## Gap between filled and empty levels and defect formation energy of point defects in crystals that contain tin from calculation

Using Quantum ESPRESSO 7.5 with PBEsol, the gap between filled and empty levels and defect formation energy were calculated for 16 point defects in crystals that contain tin, and the table below presents them side by side.

```
crystal     crystal structure                                                                          defect  gap between filled and empty levels (eV)  defect formation energy (eV)
Si5SnC6                  P31m                                       C vacancy (site 2 of 3), cell of 35 atoms                                     0.000                           4.6
CdSnO3                    R32                                             Sn-on-Cd antisite, cell of 30 atoms                                     0.000                           0.4
Ge3SnO8                  Immm                                      Ge vacancy (site 2 of 2), cell of 35 atoms                                     0.000                          11.6
Al2Cd3SnO8                 Cm                                      Cd vacancy (site 2 of 3), cell of 27 atoms                                     0.000                           5.1
SnTe                     R-3m  Sn-on-Te antisite, +0.75% biaxial strain in the (0001) plane, cell of 32 atoms                                     0.000                           1.8
Si7GeSn4                   Pm                                      Sn vacancy (site 3 of 4), cell of 23 atoms                                     0.000                           2.4
SiGeSn2                   R3m                                             Sn-on-Ge antisite, cell of 28 atoms                                     0.000                           0.1
Si4SnC5                  P3m1                                       C vacancy (site 2 of 5), cell of 29 atoms                                     0.026                          -0.1
Si7Ge8Sn                   Pm                               Si-on-Ge antisite (site 7 of 8), cell of 32 atoms                                     0.160                           0.0
SnPb4Te5                 C2/m                               Sn-on-Pb antisite (site 1 of 2), cell of 30 atoms                                     0.349                           0.2
Ba3ZrSn2O9             P4/mmm                               Zr-on-Ba antisite (site 1 of 2), cell of 30 atoms                                     0.462                           1.9
Ge3Sn3N8                 R-3m                                             Ge-on-Sn antisite, cell of 28 atoms                                     0.498                          -0.4
MgZnSn2O6                  R3                                             Sn-on-Mg antisite, cell of 40 atoms                                     0.588                           4.8
GeSnO4                   Pnc2                             O vacancy (next to 2 Ge and 1 Sn), cell of 23 atoms                                     1.315                           4.0
SiGeSn2O8                  Pm                                             Sn-on-Ge antisite, cell of 48 atoms                                     1.659                           0.1
Mg2GeSnO6                  R3                                               Sn interstitial, cell of 41 atoms                                     1.737                           6.6
```

In this table, the defect formation energy and the gap between filled and empty levels show no clear relation to each other. These are neutral defects, and their energies are stated for the exchange of atoms with the pure elements.